The table lists the calculated formation energy and volume per atom of 12 crystals of space group Fd-3m. All values were obtained with PET-MAD-S 1.6 in UPET.

| crystal | formation energy (eV/atom) | volume per atom (Å³) |
|---|---|---|
| SrCaF4 | −4.257 | 14.86 |
| CaMgS2 | −2.078 | 20.26 |
| SrSnSe2 | −1.357 | 29.38 |
| Zr2C | −0.739 | 17.76 |
| Ta2C | −0.638 | 13.88 |
| MgHgTe2 | −0.481 | 27.81 |
| Al3Te4 | −0.443 | 28.27 |
| SnSe2 | −0.416 | 27.03 |
| In3Te4 | −0.403 | 34.36 |
| Ga3Te4 | −0.241 | 29.01 |
| VW | −0.130 | 14.82 |
| WMo | 0.005 | 15.85 |

Within this table, knowing the formation energy of a crystal does not indicate its volume per atom. In3Te4 shows the largest volume per atom in the table, 34.36 Å³. The smallest volume per atom, 13.88 Å³, belongs to Ta2C. In the series Al3Te4 28.27 Å³, Ga3Te4 29.01 Å³, In3Te4 34.36 Å³, one element moves down a group of the periodic table, and the volume per atom rises at every step.